Results on elastic constant C33 and Young's modulus for crystals that contain titanium

For 6 crystals that contain titanium, elastic constant C33 and Young's modulus were calculated with SIESTA at the revPBE level, and the results are collected below.

| crystal | structure | C33 (GPa) | Young's modulus (GPa) |
|---|---|---|---|
| TiWC2 | P4/mmm | 729 | 524 |
| TiTaC2 | P4/mmm | 628 | 516 |
| TiMoN2 | P-3m1 | 726 | 505 |
| TiNbC2 | P4/mmm | 604 | 491 |
| ZrTiC2 | P4/mmm | 463 | 394 |
| Ba2TiPbO6 | P4/mmm | 210 | 190 |

In general, the Young's modulus is higher where the elastic constant C33 is higher, with some exceptions. For TiMoN2 and TiTaC2, things go the other way: TiMoN2 leads in elastic constant C33 with 726 GPa against 628 GPa, but its Young's modulus is lower, at 505 GPa compared with 516 GPa. For Young's modulus, the range runs from 190 GPa for Ba2TiPbO6 up to 524 GPa for TiWC2.